### Computed distance to the site's neighbours and change in volume per atom: point defects in crystals that contain zinc

For 15 point defects in crystals that contain zinc, distance to the site's neighbours and change in volume per atom were calculated with PET-OMat-S in UPET 0.3.1 and are tabulated below.

| crystal | crystal structure | defect | mean distance to neighbours (Å) | change in volume (%) |
|---|---|---|---|---|
| MgZn3O4 | Pm | Ni-doped, cell of 32 atoms | 1.99 | -0.2 |
| MgZn2O3 | P3m1 | 25% Ga | 2.01 | 2.3 |
| Ba3ZnN2O | P4/mmm | Si-doped, cell of 28 atoms | 2.19 | 5.0 |
| Zn2PN3 | Cmc2_1 | 6.25% Hg | 2.28 | 1.7 |
| Zn2SeS | P6_3mc | 25% P | 2.40 | 0.3 |
| ZnSe | wurtzite | 5.56% Cu, +2% biaxial strain in the (0001) plane | 2.44 | -0.3 |
| ZnTe | P6_422 | 16.7% As | 2.50 | -3.9 |
| EuZn2Ge2 | P4/nmm | 12.5% Cu | 2.54 | -1.5 |
| Zn5SeS4 | I-4 | Hg-doped, cell of 30 atoms | 2.56 | 1.9 |
| ZnCd3Se2S2 | Pm | 8.33% In, +1.2% biaxial strain in the (001) plane | 2.58 | 0.4 |
| ZnGeAs2 | I-42d | Se-doped, +3% biaxial strain in the (001) plane, cell of 32 atoms | 2.59 | 0.6 |
| Zn2Ag | P6_3/mmc | 4.17% Ga | 2.61 | 0.5 |
| ZnCu2GeSe4 | I-42m | Hg-doped, cell of 32 atoms | 2.67 | 3.1 |
| HgZnTe2 | P-4m2 | 12.5% In | 2.87 | 1.9 |
| ZrZn2 | cubic Laves | Ta-doped, cell of 24 atoms | 3.06 | -1.6 |

In this set, the change in volume per atom does not follow the distance to the site's neighbours in any clear way. Si-doped Ba3ZnN2O shows the largest change in volume per atom here (5.0 %), while ZnTe with 16.7% As shows the smallest (-3.9 %). Mean change in volume per atom: 2.4 % for the 3 crystals that contain oxygen, 0.3 % for the others.